The table below collects the mean nearest-neighbour distance, band gap and layer spacing of 8 sheets that contain sulfur, all of which were calculated at the rev-vdW-DF2 level with Quantum ESPRESSO 7.5.

```
crystal                       form  mean nearest-neighbour distance (Å)  band gap (eV)  layer spacing (Å)
CoSO                      2 layers                               2.0235            0.0             4.6350
PdS2                      3 layers                               2.1895            0.4             3.7489
GeS                       4 layers                               2.4484            1.3             5.2636
NbS2                      2 layers                               2.4788            0.0             6.0544
TaSnS4                    2 layers                               2.4836            0.0             5.7480
In2SeS   parallel, S over a hollow                               2.6053            1.0             8.2698
SnSeS      turned 180°, Se over Se                               2.6474            0.8             6.0003
SnTeS         parallel, Te over Sn                               2.7561            0.0             6.3699
```

- The data suggest that the mean nearest-neighbour distance is generally larger in crystals whose layer spacing is larger.
- One departure from the trend concerns CoSO and PdS2. Although the layer spacing of CoSO is larger, at 4.6350 Å compared with 3.7489 Å, its mean nearest-neighbour distance is smaller, 2.0235 Å against 2.1895 Å.
- The largest mean nearest-neighbour distance in the set belongs to SnTeS (2.7561 Å), and the smallest to CoSO (2.0235 Å).